Crystals of space group P4/mmm, elastic constant C44, formation energy and transverse speed of sound

Here you find 14 crystals of space group P4/mmm, each with its elastic constant C44, formation energy and transverse speed of sound. These numbers come from SevenNet-0 calculations run in SevenNet 0.13.0.

```
crystal,C44 (GPa),formation energy (eV/atom),transverse speed of sound (km/s)
LuScAl2O6,74.4,-3.03,4.1
Sr2HfTaO6,51.8,-3.13,3.1
Sr2SbF,12.8,-2.04,1.9
Ta3WMo2,38.9,-0.26,1.7
NaInO,21.3,-0.97,2.3
Ta5RuW4,45.8,-0.23,1.6
NiPt,98.2,-0.11,2.1
MgZrAl2O6,86.9,-2.66,4.8
SrCaHf2O6,67.7,-3.34,3.6
CoRuSi2,47.6,-0.49,2.4
ZrVN2,44.2,-1.24,3.3
SrSn2PbO6,70.3,-1.81,3.2
Ba2ZrTaO6,63.2,-3.08,3.2
Ba2Nb3PbO9,47.8,-2.53,3.0
```

On the whole, a higher transverse speed of sound tends to come with a lower formation energy. An exception: MgZrAl2O6 has a transverse speed of sound of 4.8 km/s and Sr2HfTaO6 one of 3.1 km/s, so the transverse speed of sound of MgZrAl2O6 is higher. Even so, the formation energy of MgZrAl2O6 (−2.66 eV/atom) is higher than that of Sr2HfTaO6 (−3.13 eV/atom). CoRuSi2 and Sr2SbF form a further exception: CoRuSi2 has the higher transverse speed of sound of the two (2.4 km/s against 1.9 km/s), but its formation energy is higher than that of Sr2SbF (−0.49 eV/atom against −2.04 eV/atom).

These calculations say nothing about whether every crystal here can be made, and some are known only on paper.